The table lists minimum optical phonon frequency, maximum zone-centre phonon frequency without LO shift, density and mean nearest-neighbour distance for 7 crystals that contain calcium. All values are calculated with PET-OMat-S in UPET 0.3.1.

| crystal | structure | min. optical phonon at Γ (cm⁻¹) | max. phonon at Γ, no LO shift (cm⁻¹) | density (g/cm³) | mean nearest-neighbour distance (Å) |
|---|---|---|---|---|---|
| CaSi2 | CdI2 type | 183.12 | 433.44 | 2.487 | 2.6089 |
| Ca2NCl | R-3m | 119.00 | 404.30 | 2.779 | 2.5821 |
| SrCaTiFeO6 | F-43m | -149.84 | 787.39 | 4.573 | 2.1128 |
| CaMnSb2 | I4/mmm | -41.34 | 206.33 | 5.595 | 2.9139 |
| CaCoNiAs2 | I-4m2 | 84.67 | 246.10 | 6.148 | 2.5103 |
| Ca2Hg2TeC | P-6 | -107.43 | 272.86 | 7.022 | 2.7784 |
| CaHfN2 | I4_1/amd | -205.41 | 533.31 | 7.856 | 2.2254 |

Mostly, a crystal with a larger mean nearest-neighbour distance has a lower maximum zone-centre phonon frequency without LO shift. Against the trend, CaSi2 has a larger mean nearest-neighbour distance than CaCoNiAs2, 2.6089 Å against 2.5103 Å, while its maximum zone-centre phonon frequency without LO shift of 433.44 cm⁻¹ is higher than the 246.10 cm⁻¹ of CaCoNiAs2. Of all entries, CaMnSb2 has the largest mean nearest-neighbour distance and SrCaTiFeO6 the smallest mean nearest-neighbour distance, with 2.9139 Å and 2.1128 Å.

Negative values below are imaginary phonon frequencies and indicate that this form of the structure is not stable.